Calculated surface energy and mean nearest-neighbour distance of films that contain tin

We calculated the surface energy and mean nearest-neighbour distance of 9 films that contain tin using SevenNet-0 as implemented in SevenNet. The table below collects the values.

| crystal | crystal structure | film | surface energy (J/m²) | mean nearest-neighbour distance (Å) |
|---|---|---|---|---|
| SnPb3Te3Se(110) | P4/mmm | 9.7 Å | 0.15 | 3.0854 |
| Sn2TeSe(11-20) | R-3m | 4.3 Å | 0.12 | 2.8327 |
| SnAs(001) | rock salt | 17.2 Å | 0.18 | 2.8176 |
| SnPb4Se3S2(11-20) | R-3m | 8.6 Å | 0.20 | 2.7756 |
| Li3ZnSn(11-20) | R3m | 4.6 Å | 0.56 | 2.7253 |
| CuAuSn2(11-20) | P-3m1 | 6.3 Å | 0.49 | 2.6722 |
| LiPt2Sn(10-10) | P6_3/mmc | 7.8 Å | 1.03 | 2.6407 |
| CoSn(10-10) | P6/mmm | 15.1 Å | 1.29 | 2.5736 |
| Ni3Sn(0001) | P6_3/mmc | 4.2 Å | 1.24 | 2.4956 |

No crystal in the table exceeded the mean nearest-neighbour distance of SnPb3Te3Se(110), which came to 3.0854 Å, and none fell below the 2.4956 Å of Ni3Sn(0001). Crystals with a larger mean nearest-neighbour distance mostly had a lower surface energy. One exception was SnPb3Te3Se(110) compared with Sn2TeSe(11-20). Its mean nearest-neighbour distance was larger, at 3.0854 Å versus 2.8327 Å, but its surface energy, at 0.15 J/m², was higher than the 0.12 J/m² of Sn2TeSe(11-20).